**Table of work function and surface energy for films with (001) faces**

All values of work function and surface energy in this table come from PBEsol calculations performed with VASP on 18 films with (001) faces.

```
crystal        crystal structure    film  work function (eV)  surface energy (J/m²)
Hf2NbN3(001)                Cmcm   8.9 Å               2.492                  1.589
Ti3CN2(001)                 Immm  13.5 Å               2.997                  2.906
NaYBi(001)                I4/mmm   8.3 Å               3.137                  0.211
Ti4VCN4(001)                Immm   7.4 Å               3.323                  3.096
ZrHf2C3(001)                Immm   4.9 Å               3.736                  3.998
Pb(001)                      fcc   7.4 Å               3.825                  0.490
In(001)                      bcc   7.4 Å               4.162                  0.465
Al2Ni(001)                  Immm  16.0 Å               4.178                  1.702
CsO2(001)                 I4/mmm  10.7 Å               4.216                  0.117
CrSb2(001)                  Pnnm   6.3 Å               4.242                  0.972
CoWB(001)                   Pnma  13.1 Å               4.281                  4.351
Ni2Cu2Ru(001)               C2/m   8.1 Å               4.531                  2.099
RuGe(001)                  P2_13   9.7 Å               4.668                  1.919
Rh3Te4(001)                 C2/m  11.8 Å               4.780                  1.162
CrFe2(001)                  Fmmm  17.8 Å               4.818                  2.929
NiSeS(001)                P2_1/c  11.4 Å               4.917                  0.362
PtS2(001)                   Pnnm   5.5 Å               5.076                  0.492
Rh(001)                      fcc   3.8 Å               5.302                  2.819
```

Across the table, the work function ranges from 2.492 eV for Hf2NbN3(001) to 5.302 eV for Rh(001). Here the surface energy and the work function appear to be largely unrelated. Close agreement in surface energy between Ti3CN2(001) (2.906 J/m²) and CrFe2(001) (2.929 J/m²) is not matched by their work function, which is 2.997 eV and 4.818 eV. On average, crystals that contain nitrogen (3 of them) show a work function of 2.937 eV, and the others one of 4.391 eV.